**Arsenic-doped crystals: substitution energy and change in volume per atom**

For 9 arsenic-doped crystals, the substitution energy and change in volume per atom were calculated with PBEsol, using the unnamed code, and the results are collected in the table.

```
crystal,crystal structure,defect,substitution energy (eV),change in volume (%)
BaTiO3,Amm2,"As-doped, cell of 40 atoms",8.286,5.15
Si3SnC4,P3m1,"As-doped, −1.5% biaxial strain in the (0001) plane, cell of 32 atoms",3.328,1.95
In2S3,R-3c,"As-doped, cell of 30 atoms",2.128,1.18
Cd3TeSe2,P3m1,"As-doped, cell of 54 atoms",1.750,-0.19
Si3Ge6Sn,Cm,"As-doped, cell of 30 atoms",0.501,1.02
Si,Ia-3,"As-doped, cell of 64 atoms",0.301,0.11
YSi2,I4_1/amd,"As-doped, cell of 30 atoms",0.149,1.06
Ti2Si3Ge,P2,"As-doped, cell of 36 atoms",-0.308,-0.09
AlIn5Sb2P4,P3m1,"As-doped, cell of 36 atoms",-0.552,-1.21
```

No crystal here exceeds As-doped BaTiO3 in change in volume per atom, which reaches 5.15 %, and none falls below As-doped AlIn5Sb2P4, which comes to -1.21 %. Crystals with a larger change in volume per atom tend to have a higher substitution energy as well. The tendency does not hold for As-doped YSi2 compared with As-doped Cd3TeSe2. With 1.06 % its change in volume per atom is larger than the -0.19 % of As-doped Cd3TeSe2, while its substitution energy of 0.149 eV is lower than 1.750 eV.

All defects considered here are neutral. Their energies refer to atoms exchanged with the pure elements.